The table below collects the volume per atom, Young's modulus and density of 14 crystals of two elements, all of them calculated with rev-vdW-DF2 in CP2K.

```
crystal             volume per atom (Å³)  Young's modulus (GPa)  density (g/cm³)
LiCl (zinc blende)                20.590                   22.2              1.7
GaAs (zinc blende)                23.815                   94.0              5.0
RuS2 (P6_3/mmc)                   17.722                   61.5              5.2
GeSe (Pnma)                       24.134                   42.8              5.2
NbP (P6_3/mmc)                    19.364                  102.9              5.3
Sb2Se3 (R-3m)                     27.795                   60.1              5.7
GeTe (Pnma)                       28.594                   59.6              5.8
RuS2 (Pa-3)                       14.996                  308.2              6.1
SnC (zinc blende)                 16.697                  205.0              6.5
WO3 (ReO3 type)                   13.727                  332.5              7.0
NbN (NiAs type)                   10.973                  464.9              8.1
RuSb2 (Pnnm)                      22.371                  183.7              8.5
PtSi2 (Pnnm)                      16.244                  188.7              8.6
WSe2 (Pa-3)                       20.218                  137.8              9.4
```

Of the crystals listed, NbN has the highest Young's modulus, 464.9 GPa, and LiCl the lowest, at 22.2 GPa. The volume per atom broadly moves against the Young's modulus, so that crystals whose Young's modulus is higher tend to have a volume per atom that is smaller. Compare RuSb2 and RuS2 (P6_3/mmc). Although the Young's modulus of RuSb2 is higher (183.7 GPa against 61.5 GPa), its volume per atom (22.371 Å³) is larger than the 17.722 Å³ of RuS2 (P6_3/mmc).